We calculated the formation energy and band gap of 15 crystals that contain silver with mBEEF, using VASP 6.6.1, and collected the results in the table below.

| crystal | formation energy (eV/atom) | band gap (eV) |
|---|---|---|
| GaAgO2 (R-3m) | -1.4276 | 0.98 |
| GaAgSnS4 (I-4) | -0.5147 | 1.85 |
| GaAg2BSe2S2 (C2) | -0.3650 | 1.75 |
| CuAg (Pmmn) | 0.1266 | 0.00 |
| InAgSe2 (R-3m) | -0.3253 | 0.00 |
| AgPt (Pmmn) | 0.0017 | 0.00 |
| ScAgO2 (R-3m) | -2.5299 | 2.56 |
| In2AgAu2 (P-3m1) | -0.2698 | 0.00 |
| AlCd2AgO4 (I-42m) | -1.6506 | 0.46 |
| LiAgIr2O6 (R3) | -0.7771 | 0.00 |
| Al2CuAgTe4 (I-4) | -0.4635 | 1.61 |
| AgAuO2 (R-3m) | 0.0245 | 0.00 |
| YAgO2 (R-3m) | -2.5790 | 2.91 |
| Al5Ag (Pmmm) | -0.0286 | 0.00 |
| GaAg2BSe4 (I-4) | -0.2876 | 1.32 |

As a rule of thumb for this table, the larger the band gap, the lower the formation energy, although the trend is not strict. One exception is GaAg2BSe4 compared with LiAgIr2O6: GaAg2BSe4 has the larger band gap of the two (1.32 eV against 0.00 eV), yet its formation energy is higher (-0.2876 eV/atom against -0.7771 eV/atom).